**Calculated outward shift of the neighbours, defect formation energy and maximum shift of a host atom of molybdenum vacancies**

Using UPET with PET-OMat-S+D3(BJ), we calculated the outward shift of the neighbours, defect formation energy and maximum shift of a host atom of 9 molybdenum vacancies. The results are tabulated here.

```json
[
  {"crystal": "Mo2Se3S", "crystal structure": "Imm2", "defect": "Mo vacancy (next to 2 S and 4 Se), cell of 23 atoms", "mean outward shift of neighbours (Å)": -0.1, "defect formation energy (eV)": 5.41, "max. shift of a host atom (Å)": 0.10},
  {"crystal": "WMo3S8", "crystal structure": "Pmm2", "defect": "Mo vacancy (site 3 of 3), cell of 23 atoms", "mean outward shift of neighbours (Å)": 0.0, "defect formation energy (eV)": 6.67, "max. shift of a host atom (Å)": 0.03},
  {"crystal": "WMoTeSe3", "crystal structure": "P3m1", "defect": "Mo vacancy (next to 6 Se), cell of 35 atoms", "mean outward shift of neighbours (Å)": 0.0, "defect formation energy (eV)": 4.69, "max. shift of a host atom (Å)": 0.11},
  {"crystal": "WMoSeS3", "crystal structure": "P3m1", "defect": "Mo vacancy, cell of 23 atoms", "mean outward shift of neighbours (Å)": 0.0, "defect formation energy (eV)": 5.53, "max. shift of a host atom (Å)": 0.14},
  {"crystal": "Li2Mo6P3Cl3", "crystal structure": "Pm", "defect": "Mo vacancy (site 2 of 6), cell of 27 atoms", "mean outward shift of neighbours (Å)": -0.1, "defect formation energy (eV)": 1.13, "max. shift of a host atom (Å)": 0.60},
  {"crystal": "Mo4Te3S5", "crystal structure": "P3m1", "defect": "Mo vacancy (site 1 of 4), cell of 35 atoms", "mean outward shift of neighbours (Å)": -0.1, "defect formation energy (eV)": 3.77, "max. shift of a host atom (Å)": 0.18},
  {"crystal": "Mo4SeS7", "crystal structure": "P3m1", "defect": "Mo vacancy (site 3 of 4), cell of 47 atoms", "mean outward shift of neighbours (Å)": 0.0, "defect formation energy (eV)": 5.51, "max. shift of a host atom (Å)": 0.16},
  {"crystal": "WMo3Se2S6", "crystal structure": "P-6m2", "defect": "Mo vacancy (site 2 of 2), cell of 35 atoms", "mean outward shift of neighbours (Å)": 0.0, "defect formation energy (eV)": 6.36, "max. shift of a host atom (Å)": 0.07},
  {"crystal": "WMoSe4", "crystal structure": "P-6m2", "defect": "Mo vacancy, −1.2% biaxial strain in the (0001) plane, cell of 23 atoms", "mean outward shift of neighbours (Å)": -0.1, "defect formation energy (eV)": 4.81, "max. shift of a host atom (Å)": 0.06}
]
```

Crystals with a larger maximum shift of a host atom tend to have a lower defect formation energy. An exception is the Mo vacancy in WMoSeS3, whose maximum shift of a host atom of 0.14 Å exceeds that of the Mo vacancy in WMoSe4 (0.06 Å), yet whose defect formation energy (5.53 eV) is higher than that of the Mo vacancy in WMoSe4 (4.81 eV).